Computed effective electron mass and minimum direct gap for a set of crystals that contain indium

Using SIESTA at the LDA level, we have calculated the effective electron mass and minimum direct gap of 18 crystals that contain indium. The results are collected in the table below.

\begin{tabular}{lrr}
\hline
crystal & electron mass (mₑ) & minimum direct gap (eV) \\
\hline
InF3 (ReO3 type) & 0.39 & 4.1 \\
Zn2Al3InO8 (R-3m) & 0.32 & 3.2 \\
Ga3In3WO12 (R3) & 0.27 & 2.4 \\
Sc2AlInN4 (P3m1) & 0.27 & 2.0 \\
AlIn3O6 (R3) & 0.21 & 1.9 \\
ScZn3InO6 (R3m) & 0.24 & 1.6 \\
Ga5InN6 (Cm) & 0.16 & 1.4 \\
AlGa2In2N5 (R3m) & 0.25 & 1.3 \\
Zn3GaInO6 (R3m) & 0.20 & 1.2 \\
RbInTe2 (I4/mcm) & 0.25 & 1.2 \\
In2O3 (Pbcn) & 0.14 & 0.9 \\
InS (P6\_3/mmc) & 0.11 & 0.7 \\
Sc4InN5 (Immm) & 0.28 & 0.7 \\
Al3In3As5P (P3m1) & 0.06 & 0.7 \\
Sc3InN4 (Cmmm) & 0.25 & 0.6 \\
ZnInPTe (R3m) & 0.06 & 0.5 \\
GaIn5P6 (P3m1) & 0.09 & 0.5 \\
AlGaInAs3 (P3m1) & 0.03 & 0.3 \\
\hline
\end{tabular}

Across the table, the minimum direct gap spans from 0.3 eV in AlGaInAs3 up to 4.1 eV in InF3. On the whole, the data show a positive tendency, with a larger effective electron mass mostly found alongside a larger minimum direct gap. One exception is AlIn3O6 relative to Sc4InN5. The minimum direct gap is 1.9 eV for AlIn3O6 and 0.7 eV for Sc4InN5, but the effective electron mass of AlIn3O6, 0.21 mₑ, is smaller than the 0.28 mₑ of Sc4InN5. A second counter-example is provided by Ga5InN6 and Sc3InN4, where Ga5InN6 has the larger minimum direct gap (1.4 eV and 0.6 eV, respectively) but its effective electron mass is smaller (0.16 mₑ and 0.25 mₑ, respectively). Averaged over the 3 crystals that contain phosphorus, the minimum direct gap is 0.6 eV. For the other crystals the mean is 1.6 eV.